# Table of band gap and mean nearest-neighbour distance for crystals that contain oxygen

Below you will find 8 crystals that contain oxygen, each with its band gap and mean nearest-neighbour distance as calculated in SIESTA with WC.

```
crystal            structure  band gap (eV)  mean nearest-neighbour distance (Å)
La3TiBi2O9              Cmmm            0.0                                 2.16
Ti2NbSnO8               Imm2            0.0                                 1.98
K2TaBiO6               Fm-3m            0.0                                 2.17
Au2IO3                  R-3m            0.0                                 2.20
AlGaIn2O6                 Cm            1.7                                 1.93
Ba3PdO4               I4/mmm            2.0                                 2.29
HfPbO3      cubic perovskite            2.4                                 2.23
Zr3HfO8                   P1            3.8                                 2.07
```

There is no clear pattern linking the mean nearest-neighbour distance to the band gap in these data.